# Calculated defect formation energy, maximum shift of a host atom and outward shift of the neighbours of point defects in crystals that contain oxygen

For 13 point defects in crystals that contain oxygen, SevenNet calculations at the SevenNet-l3i5 level give the defect formation energy, maximum shift of a host atom and outward shift of the neighbours shown below.

| crystal | crystal structure | defect | defect formation energy (eV) | max. shift of a host atom (Å) | mean outward shift of neighbours (Å) |
|---|---|---|---|---|---|
| AlGaO3 | Cm | Ga vacancy (4-fold site), cell of 29 atoms | 8.93 | 0.149 | 0.0 |
| PbCO4 | I4_1md | Pb vacancy, cell of 23 atoms | 4.41 | 0.813 | 0.4 |
| AlGaIn2O6 | P-6m2 | Ga-on-In antisite, cell of 30 atoms | −0.34 | 0.130 | −0.1 |
| AlInO3 | P6_3/mmc | Al vacancy, cell of 29 atoms | 11.10 | 0.323 | 0.3 |
| ZrO2 | P2_1/c | O vacancy (4-fold site), cell of 23 atoms | 6.43 | 0.069 | 0.0 |
| ZrHf2TiO8 | Pm | Hf vacancy (site 1 of 2), cell of 23 atoms | 15.72 | 0.466 | 0.2 |
| Li3AlGa2O6 | Cm | O vacancy (site 2 of 4), cell of 35 atoms | 2.74 | 0.381 | 0.2 |
| MgZn3O4 | Amm2 | O vacancy (next to 1 Mg and 3 Zn), cell of 31 atoms | 4.50 | 0.240 | −0.2 |
| LaYO3 | R32 | O vacancy (site 1 of 2), cell of 39 atoms | 6.61 | 0.094 | 0.0 |
| Ta2Cd2O7 | Fd-3m | Ta vacancy, cell of 43 atoms | 16.86 | 0.718 | 0.4 |
| ZrHfO4 | Pc | Hf-on-Zr antisite, cell of 24 atoms | −0.60 | 0.031 | 0.0 |
| Ti2SnPb3O9 | Cmm2 | O vacancy (next to 2 Ti), cell of 29 atoms | 4.70 | 0.303 | 0.2 |
| Ba2LaNbO6 | I4/m | Ba-on-La antisite, cell of 40 atoms | 4.15 | 0.198 | 0.1 |

The outward shift of the neighbours is mostly larger where the maximum shift of a host atom is larger. Compare the O vacancy in MgZn3O4 with the O vacancy in ZrO2. With 0.240 Å, the O vacancy in MgZn3O4 has the larger maximum shift of a host atom (against 0.069 Å), yet its outward shift of the neighbours of −0.2 Å is smaller than the 0.0 Å of the O vacancy in ZrO2. The largest maximum shift of a host atom belongs to the Pb vacancy in PbCO4 (0.813 Å), the smallest to the Hf-on-Zr antisite in ZrHfO4 (0.031 Å).

Neutral defects only. The energies assume atoms are exchanged with the pure elements.